**Crystals that contain hafnium: calculated minimum direct gap and effective electron mass**

I ran optB88-vdW calculations in SIESTA 5.4.2 for 16 crystals that contain hafnium, and the table below gives the minimum direct gap and effective electron mass that came out of them. Before these calculations, the structures were relaxed with PBEsol. I included the mean atomic mass, though it comes from the formula alone and not from the calculations.

```json
[
  {"crystal": "HfTi2SiO8 (P2/m)", "minimum direct gap (eV)": 1.68, "mean atomic mass (u)": 35.9, "electron mass (mₑ)": 1.09},
  {"crystal": "Zr2HfSiO8 (I-42m)", "minimum direct gap (eV)": 4.44, "mean atomic mass (u)": 43.1, "electron mass (mₑ)": 1.45},
  {"crystal": "HfGe3O8 (P2)", "minimum direct gap (eV)": 2.56, "mean atomic mass (u)": 43.7, "electron mass (mₑ)": 0.33},
  {"crystal": "Zr2HfTiO8 (I-42m)", "minimum direct gap (eV)": 3.58, "mean atomic mass (u)": 44.7, "electron mass (mₑ)": 2.98},
  {"crystal": "ZrHf2Si3N8 (P1)", "minimum direct gap (eV)": 2.66, "mean atomic mass (u)": 46.0, "electron mass (mₑ)": 1.08},
  {"crystal": "HfSiSn2O8 (P2/m)", "minimum direct gap (eV)": 1.99, "mean atomic mass (u)": 47.7, "electron mass (mₑ)": 0.29},
  {"crystal": "Zr3HfO8 (P2)", "minimum direct gap (eV)": 4.36, "mean atomic mass (u)": 48.3, "electron mass (mₑ)": 1.57},
  {"crystal": "Zr2HfSnO8 (I-42m)", "minimum direct gap (eV)": 3.81, "mean atomic mass (u)": 50.6, "electron mass (mₑ)": 0.81},
  {"crystal": "Sr2ZrHfO6 (I4/m)", "minimum direct gap (eV)": 3.96, "mean atomic mass (u)": 54.1, "electron mass (mₑ)": 0.66},
  {"crystal": "YScHf2O7 (C2)", "minimum direct gap (eV)": 4.68, "mean atomic mass (u)": 54.8, "electron mass (mₑ)": 0.52},
  {"crystal": "HfSn3O8 (P2)", "minimum direct gap (eV)": 2.23, "mean atomic mass (u)": 55.2, "electron mass (mₑ)": 0.27},
  {"crystal": "HfZnO3 (R3c)", "minimum direct gap (eV)": 3.82, "mean atomic mass (u)": 58.4, "electron mass (mₑ)": 0.40},
  {"crystal": "LaScHf2O7 (C2)", "minimum direct gap (eV)": 4.41, "mean atomic mass (u)": 59.3, "electron mass (mₑ)": 0.53},
  {"crystal": "Ba2HfTiO6 (Pmm2)", "minimum direct gap (eV)": 2.68, "mean atomic mass (u)": 59.7, "electron mass (mₑ)": 1.61},
  {"crystal": "ZrHf3O8 (P1)", "minimum direct gap (eV)": 3.89, "mean atomic mass (u)": 62.9, "electron mass (mₑ)": 1.39},
  {"crystal": "BaSr2Hf3O9 (P4/mmm)", "minimum direct gap (eV)": 3.95, "mean atomic mass (u)": 66.1, "electron mass (mₑ)": 0.46}
]
```

I looked for a link between the effective electron mass and the minimum direct gap, but within this table there is none that stands out. No crystal in the table has an effective electron mass above that of Zr2HfTiO8, which is 2.98 mₑ, or below that of HfSn3O8, which is 0.27 mₑ.